We calculated the band gaps of 14 crystals that contain strontium with r2SCAN, using VASP, and the results are collected in the table. The crystal structures were relaxed beforehand with PBE. The mean atomic mass in the table is taken from the formula rather than from the calculations.

| crystal | mean atomic mass (u) | band gap (eV) |
|---|---|---|
| SrF2 (Pnma) | 42 | 7.838 |
| SrHf2PbO6 (Pmm2) | 75 | 3.776 |
| BaSrZr2O6 (P4/mmm) | 50 | 3.719 |
| Sr2ZrO4 (I4/mmm) | 47 | 3.704 |
| SrZrSnPbO6 (Pm) | 60 | 2.929 |
| Sr2TiSnO6 (R-3m) | 44 | 2.873 |
| SrSi2PbO6 (P4/mmm) | 45 | 2.467 |
| BaSrMn2O6 (P-6m2) | 43 | 1.291 |
| Na2SrSnO4 (P-6m2) | 40 | 0.620 |
| SrTi2Si2 (P-3m1) | 48 | 0.000 |
| SrAl4 (I4/mmm) | 39 | 0.000 |
| SrCaHfAlO6 (F-43m) | 43 | 0.000 |
| BaSrHfNbO6 (Pmmm) | 59 | 0.000 |
| Ba3SrBiSb (Pmmm) | 138 | 0.000 |

The mean atomic mass and the band gap do not appear to be connected in any evident way here.